# Formation energy and net spin moment per atom outside the frozen 4f shells for a set of crystals of four elements

The formation energy and net spin moment per atom outside the frozen 4f shells shown below were computed for 7 crystals of four elements using PBE+U in VASP.

| crystal | structure | formation energy (eV/atom) | net moment per atom, without frozen 4f (μB) |
|---|---|---|---|
| Sm2Eu3Ge8Sn2 | P-3m1 | -0.508 | 0.469 |
| Sm3TbFe4O12 | P-42m | -2.776 | 0.000 |
| BaErMn2O5 | P4/nmm | -2.827 | 0.000 |
| BaTbFe3O7 | Cmm2 | -2.411 | 0.417 |
| EuHoGa5Pd3 | Cmc2_1 | -0.657 | 0.712 |
| SrSmNi2O5 | Pmma | -2.288 | 0.333 |
| Pr2GdSe3N | Pnma | -2.062 | 1.000 |

In terms of formation energy, the table spans from BaErMn2O5, at -2.827 eV/atom, up to Sm2Eu3Ge8Sn2, at -0.508 eV/atom. Crystals with a higher formation energy tend to have a larger net spin moment per atom outside the frozen 4f shells as well. Not every pair follows this pattern. Although Sm2Eu3Ge8Sn2 has a higher formation energy than Pr2GdSe3N, -0.508 eV/atom versus -2.062 eV/atom, its net spin moment per atom outside the frozen 4f shells of 0.469 μB is smaller than that of Pr2GdSe3N, which is 1.000 μB. The mean formation energy is -2.575 eV/atom among the 4 crystals that contain oxygen and -1.076 eV/atom among the remaining ones.